**Density and mean nearest-neighbour distance for a set of crystals that contain manganese**

For 8 crystals that contain manganese, we calculated density and mean nearest-neighbour distance with CHGNet 0.3.0, using the chgnet package. The results are given in the following table. Note on the table: the mean atomic mass follows from the formula and is not an output of the calculations.

| crystal | structure | mean atomic mass (u) | density (g/cm³) | mean nearest-neighbour distance (Å) |
|---|---|---|---|---|
| LaMnSi | P4/nmm | 74.0 | 5.96 | 2.6324 |
| MnCr4FeB4 | P4/m | 36.2 | 6.82 | 2.0304 |
| NaVMnF6 | P4_2nm | 27.0 | 3.33 | 2.0298 |
| Sr4MnCuO6 | C2/m | 47.1 | 5.13 | 2.1355 |
| Sr3HfMn2O9 | P4/mmm | 46.3 | 6.06 | 2.1107 |
| TiMnO3 | R3c | 30.2 | 4.52 | 1.9284 |
| Sr2MnO4 | I4/mmm | 42.0 | 5.20 | 2.1122 |
| VMnO3 | R3c | 30.8 | 4.73 | 1.9453 |

The largest mean nearest-neighbour distance in the table belongs to LaMnSi, at 2.6324 Å, and the smallest to TiMnO3, at 1.9284 Å. There is a general tendency for the mean nearest-neighbour distance to be larger in crystals whose mean atomic mass is higher. Against this trend, Sr3HfMn2O9 has a higher mean atomic mass than Sr2MnO4 (46.3 u versus 42.0 u), and still the mean nearest-neighbour distance of Sr3HfMn2O9 is smaller: 2.1107 Å against 2.1122 Å.